Calculated change in volume per atom and distance to the site's neighbours for point defects in crystals that contain silicon

The table lists 14 point defects in crystals that contain silicon with their change in volume per atom and distance to the site's neighbours. We calculated these values with PET-OMat-S, using UPET.

```
crystal,crystal structure,defect,change in volume (%),mean distance to neighbours (Å)
Si4GeC3,Pm,"B-doped, cell of 32 atoms",-2.3,1.834
Si5SnC6,P3m1,"N-doped, cell of 48 atoms",-0.5,1.956
SiGe7,P-43m,"Al-doped, cell of 64 atoms",0.0,2.476
Si3Ge2C,Cm,12.5% As,0.1,2.415
Si6Ge3Sn,Imm2,"Ga-doped, cell of 30 atoms",0.7,2.435
Si5Sn,Imm2,4% Al,1.1,2.450
ZrSiS,P4/nmm,25% Ga,1.1,2.693
Si,diamond,"Al-doped, cell of 32 atoms",1.1,2.435
Si9GeC2,Pm,"Ga-doped, cell of 24 atoms",1.1,2.180
SiGe2Sn,P3m1,12.5% Bi,1.2,2.756
MoSiC2,P3m1,"Ga-doped, cell of 32 atoms",1.4,2.026
Si5Ge6Pb,P3m1,"Sb-doped, cell of 36 atoms",1.6,2.628
HfSi2,Cmcm,"Sb-doped, cell of 30 atoms",2.1,2.816
Ti2SiGe,C2/m,14.3% In,2.2,2.917
```

We observe a positive trend between the change in volume per atom and the distance to the site's neighbours. Exceptions may occur. Compare Ga-doped MoSiC2 with Al-doped SiGe7. The change in volume per atom is larger for Ga-doped MoSiC2 (1.4 % against 0.0 %). The distance to the site's neighbours is smaller for Ga-doped MoSiC2 (2.026 Å against 2.476 Å). Among these crystals, the change in volume per atom is largest for Ti2SiGe with 14.3% In (2.2 %). It is smallest for B-doped Si4GeC3 (-2.3 %).